# Crystals of space group C2, mean nearest-neighbour distance and effective hole mass

I ran r2SCAN calculations in VASP 6.6.1 on 12 crystals of space group C2 to get their mean nearest-neighbour distance and effective hole mass. The table gives the results. The column with mean atomic mass is taken from the formula, not from any calculation.

| crystal | mean nearest-neighbour distance (Å) | hole mass (mₑ) | mean atomic mass (u) |
|---|---|---|---|
| Ge3SnO7 | 1.813 | 1.890 | 40.78 |
| Si11Ge | 2.357 | 0.212 | 31.80 |
| SiGe3O8 | 1.694 | 2.693 | 31.16 |
| ZnCdHgS3 | 2.416 | 0.704 | 79.09 |
| AlGa3Ag4Se8 | 2.471 | 0.306 | 81.21 |
| SiGe2SnO8 | 1.712 | 3.094 | 35.00 |
| Cd2AsP3 | 2.358 | 0.617 | 65.44 |
| Si3GeO8 | 1.626 | 2.405 | 23.74 |
| Mg4Hg2Te4SeS | 2.666 | 0.357 | 93.32 |
| LuYTa2O8 | 1.962 | 1.852 | 62.81 |
| La3Y3Ta2O14 | 2.119 | 2.103 | 57.70 |
| Cu5Ag3O4 | 1.897 | 0.564 | 58.78 |

The effective hole mass ranges from 0.212 mₑ for Si11Ge to 3.094 mₑ for SiGe2SnO8. As a rule, a larger effective hole mass goes with a smaller mean nearest-neighbour distance in this table.

Compare ZnCdHgS3 with Si11Ge: the first has the larger effective hole mass (0.704 mₑ against 0.212 mₑ) and still the larger mean nearest-neighbour distance (2.416 Å against 2.357 Å). For the 7 entries that contain oxygen, the mean effective hole mass comes to 2.086 mₑ, compared with 0.439 mₑ for all others.